### Calculated surface energy, band gap, electron affinity and ionisation energy in films that contain indium

This table covers 13 films that contain indium. For each crystal it gives surface energy, band gap, electron affinity and ionisation energy, as calculated with PBEsol in VASP.

| crystal | crystal structure | film | surface energy (J/m²) | band gap (eV) | electron affinity (eV) | ionisation energy (eV) |
|---|---|---|---|---|---|---|
| LiInO2(110) | I4_1/amd | 7.7 Å | 1.523 | 1.40 | 3.855 | 5.258 |
| InB2P3(100) | Imm2 | 6.8 Å | 0.915 | 0.64 | 4.682 | 5.321 |
| Al2GaIn2P5(010) | Cm | 6.0 Å | 0.873 | 0.53 | 4.947 | 5.477 |
| AlInP2(010) | Cm | 8.0 Å | 0.722 | 1.78 | 3.778 | 5.560 |
| Ga4InAs2P3(010) | Cm | 7.9 Å | 0.710 | 1.05 | 4.094 | 5.140 |
| AlIn2As3(010) | Imm2 | 6.3 Å | 0.627 | 0.38 | 4.618 | 4.997 |
| Ga2InSbAs2(11-20) | P3m1 | 8.4 Å | 0.534 | 0.80 | 3.975 | 4.775 |
| Ga2In3SbAs4(100) | Imm2 | 8.5 Å | 0.524 | 0.72 | 4.015 | 4.739 |
| In5As3P2(11-20) | R3m | 4.2 Å | 0.485 | 1.58 | 3.634 | 5.219 |
| Ga2In2BiP3(010) | Cm | 8.2 Å | 0.478 | 0.93 | 3.841 | 4.774 |
| InAlSb2(11-20) | R3m | 4.5 Å | 0.443 | 1.22 | 3.777 | 4.993 |
| KInS2(110) | I-42d | 10.1 Å | 0.391 | 2.17 | 3.140 | 5.309 |
| In2IBr(010) | Amm2 | 11.6 Å | 0.182 | 1.25 | 3.693 | 4.946 |

The electron affinity is largest for Al2GaIn2P5(010) (4.947 eV). It is smallest for KInS2(110) (3.140 eV). A larger electron affinity mostly goes with a smaller band gap. This is a tendency, not a strict rule. One exception is LiInO2(110). Its electron affinity of 3.855 eV exceeds the 3.777 eV of InAlSb2(11-20). Its band gap, 1.40 eV, is nevertheless larger than the 1.22 eV of InAlSb2(11-20).